The table lists the Fermi velocity and density of states near the Fermi level of 10 crystals with the Heusler structure, calculated with WC in FLEUR. All crystal structures had first been relaxed with PBEsol, and the calculations start from these. Of the listed quantities, the mean atomic mass is the one that does not depend on the calculations, since the formula determines it.

```
crystal  mean Fermi velocity (×10⁵ m/s)  mean atomic mass (u)  DOS within 0.2 eV of the Fermi level (states/eV per atom)
TiInRh2                           2.474                 92.13                                                       0.93
Ni2AgSn                           6.331                 85.99                                                       0.55
LiAl2Ir                           7.803                 63.28                                                       0.39
CuRh2Sn                           5.206                 97.02                                                       0.39
LiAl2Rh                           8.211                 40.95                                                       0.37
Li2CuBi                           7.374                 71.60                                                       0.34
Li2CuSb                           6.558                 49.80                                                       0.32
Li2CuAs                           5.846                 38.09                                                       0.30
LiAl2Ni                           9.325                 29.90                                                       0.25
Zn2AgAu                          14.285                108.90                                                       0.24
```

With 0.93 states/eV per atom, the density of states near the Fermi level of TiInRh2 is the highest in the table. The density of states near the Fermi level of Zn2AgAu, 0.24 states/eV per atom, is the lowest. As a tendency, a higher Fermi velocity goes with a lower density of states near the Fermi level. A few crystals may depart from it. Not every pair follows the tendency. LiAl2Ir has the higher Fermi velocity (7.803 ×10⁵ m/s, compared with 5.846 ×10⁵ m/s for Li2CuAs), yet its density of states near the Fermi level is higher (0.39 states/eV per atom, compared with 0.30 states/eV per atom). A mean density of states near the Fermi level of 0.56 states/eV per atom is found for the 3 crystals that contain rhodium, against 0.34 states/eV per atom for the remaining ones. The density of states near the Fermi level grows steadily down the group, as the series Li2CuAs 0.30 states/eV per atom, Li2CuSb 0.32 states/eV per atom, Li2CuBi 0.34 states/eV per atom shows.